## Calculated formation energy and volume per atom for crystals of four elements

We calculated the formation energy and volume per atom for 9 crystals of four elements, using PBE in VASP, and collected the results in the table that follows. The mean atomic mass is just the formula worked out, not something the calculations produce.

```
crystal       structure  formation energy (eV/atom)  mean atomic mass (u)  volume per atom (Å³)
BaCoSnTe4           I-4                      -0.432                   118                 36.14
Sn2Pb3Te3Se2       I4mm                      -0.397                   140                 32.66
CsDyMnSe3          Cmcm                      -1.590                    98                 31.60
GaIn2B2Sb5         Imm2                       0.222                    93                 26.93
La2TbMn3Ge7        Amm2                      -0.443                    85                 20.02
LaMgBN           P4/nmm                      -0.675                    47                 15.87
Er2Fe3CoSi4       P-4m2                      -0.728                    67                 14.63
AlGa2AsN2         I-4m2                      -0.442                    45                 14.58
Si2SbAs3O14          P3                      -1.510                    31                 13.91
```

The mean atomic mass and the volume per atom go the same way on the whole, in that the higher the one, the larger the other, as a rule rather than without fail. Compare Sn2Pb3Te3Se2 with BaCoSnTe4. The mean atomic mass is higher for Sn2Pb3Te3Se2 (140 u against 118 u), but the volume per atom of Sn2Pb3Te3Se2 is smaller (32.66 Å³ against 36.14 Å³). Of all the crystals here, the volume per atom is largest for BaCoSnTe4 (36.14 Å³) and smallest for Si2SbAs3O14 (13.91 Å³).

PBE usually gives volumes slightly larger than measured, and so densities that are slightly too low. Calculations like these can't show whether every one of these crystals can be made, and some are known only on paper.